### Maximum atomic spin moment, degree of spin polarisation near the Fermi level and density of states near the Fermi level for crystals that contain palladium, as calculated

The following table holds 12 crystals that contain palladium. For each of them the maximum atomic spin moment, degree of spin polarisation near the Fermi level and density of states near the Fermi level were calculated with PBE, and the program used was VASP.

| crystal | max. spin moment of an atom (μB) | degree of spin polarisation (%) | DOS within 0.2 eV of the Fermi level (states/eV per atom) |
|---|---|---|---|
| MnPdGe (P-62m) | 3.5 | 35.60 | 0.3 |
| MnPd (C2/m) | 3.9 | 29.14 | 0.4 |
| CoPd5SiGe2 (Pm) | 1.1 | 56.94 | 0.5 |
| Mn2ZnPd (P4/mmm) | 3.7 | 37.88 | 0.6 |
| Fe2CoNi4Pd (C2/m) | 2.9 | 59.40 | 0.8 |
| Fe2Co3Pd3 (P-4m2) | 3.1 | 61.03 | 0.8 |
| Fe3Co2Pd5 (C2/m) | 3.0 | 68.35 | 0.9 |
| NiAu2Pd2Pt3 (Fmm2) | 0.8 | 41.51 | 1.3 |
| FePd (CsCl type) | 3.1 | 83.38 | 1.4 |
| Ni5Pd3 (I4/mmm) | 0.8 | 79.21 | 1.6 |
| Ni2Pd (CdI2 type) | 0.7 | 77.17 | 1.7 |
| Ni6Pd (R-3) | 0.7 | 80.07 | 1.7 |

Splitting the table in two, we find a mean density of states near the Fermi level of 0.4 states/eV per atom for the 3 crystals that contain manganese and of 1.2 states/eV per atom for the rest. Crystals with a higher degree of spin polarisation near the Fermi level mostly have a higher density of states near the Fermi level as well. Fe2Co3Pd3 and NiAu2Pd2Pt3 go against the tendency. Although the degree of spin polarisation near the Fermi level of Fe2Co3Pd3 is higher (61.03 % versus 41.51 %), its density of states near the Fermi level is lower than that of NiAu2Pd2Pt3 (0.8 states/eV per atom versus 1.3 states/eV per atom).